**The net spin moment per atom and volume per atom of crystals of three elements, as calculated**

Here are 18 crystals of three elements with their net spin moment per atom and volume per atom, calculated with PBE+U using VASP 6.6.1. As for the mean atomic mass, that is taken from the formula rather than calculated.

| crystal | net moment per atom (μB) | mean atomic mass (u) | volume per atom (Å³) |
|---|---|---|---|
| Eu3Ir3Sb4 (I-43d) | 2.1 | 152.0 | 25.08 |
| Gd5Mg2As6 (Pbam) | 2.8 | 98.8 | 24.51 |
| Eu3Ga2Co6 (Im-3m) | 1.3 | 86.3 | 17.04 |
| EuGa3Ni (Pm-3m) | 0.5 | 84.0 | 18.44 |
| Eu2MnGa8 (P4/mmm) | 1.0 | 83.3 | 20.36 |
| Eu2Al5Ag5 (Pmmm) | 0.0 | 81.5 | 20.52 |
| Gd2Al9Ir3 (Cmcm) | 0.0 | 81.0 | 16.97 |
| Mn2Ag14O9 (P3) | 0.0 | 70.6 | 16.37 |
| CoAg3F6 (R-3) | 0.4 | 49.7 | 15.76 |
| GdMn4Al8 (I4/mmm) | 0.0 | 45.6 | 15.24 |
| Mn2PtO6 (P4_2/mnm) | 0.7 | 44.6 | 10.45 |
| V2Cd2O7 (C2/m) | 0.0 | 39.9 | 14.88 |
| Co2TeO6 (P4_2/mnm) | 0.0 | 37.9 | 10.69 |
| CaNi4O7 (C2/c) | 0.0 | 32.2 | 13.16 |
| V4Zn2O9 (P1) | 0.4 | 31.9 | 10.66 |
| CaNiF5 (C2/c) | 0.0 | 27.7 | 14.34 |
| Li2Cr3O7 (P2_1/m) | 0.5 | 23.5 | 10.71 |
| VAl3O6 (Pc) | 0.2 | 22.8 | 9.26 |

Eu3Ir3Sb4 has the largest volume per atom in the table, at 25.08 Å³, and VAl3O6 the smallest, at 9.26 Å³. Where the volume per atom is larger, the mean atomic mass tends to be higher too. Against this, CaNiF5 has a larger volume per atom than Mn2PtO6 (14.34 Å³ against 10.45 Å³), while its mean atomic mass is lower: 27.7 u against 44.6 u. Averaged over the 8 crystals that contain oxygen, the volume per atom comes to 12.02 Å³. For the rest it is 18.83 Å³.